## Calculated band gap, elastic constant C12, volume per atom and shear modulus of crystals of space group Fd-3m

Below are 12 crystals of space group Fd-3m with their band gap, elastic constant C12, volume per atom and shear modulus. All values were calculated with PBE using the unnamed plane-wave code.

| crystal | band gap (eV) | C12 (GPa) | volume per atom (Å³) | shear modulus (GPa) |
|---|---|---|---|---|
| Si3N4 | 3.342 | 183.7 | 8.439 | 247.8 |
| Ge3N4 | 1.867 | 145.0 | 10.261 | 157.7 |
| MnO2 | 0.589 | 73.7 | 11.160 | 67.6 |
| VAgO3 | 0.594 | 131.2 | 12.388 | 31.1 |
| Zr3N4 | 0.615 | 161.9 | 13.730 | 84.9 |
| AgNbO3 | 0.910 | 92.7 | 14.543 | 49.8 |
| Ge2C | 0.000 | 41.7 | 15.057 | 28.1 |
| Rh | 0.000 | 157.6 | 15.100 | 77.7 |
| MnS2 | 0.000 | 30.5 | 18.486 | 22.4 |
| Ge3P4 | 0.000 | 70.8 | 19.834 | 9.2 |
| MnSe2 | 0.000 | 23.2 | 21.617 | 16.2 |
| MnTe2 | 0.000 | 17.7 | 27.125 | 12.6 |

As a rule, a higher elastic constant C12 goes with a higher shear modulus, though not in every case. Compare VAgO3 with MnO2: elastic constant C12 131.2 GPa against 73.7 GPa, shear modulus 31.1 GPa against 67.6 GPa. The elastic constant C12 of VAgO3 is higher, yet its shear modulus is lower. Elastic constant C12 ranges from 17.7 GPa for MnTe2 to 183.7 GPa for Si3N4.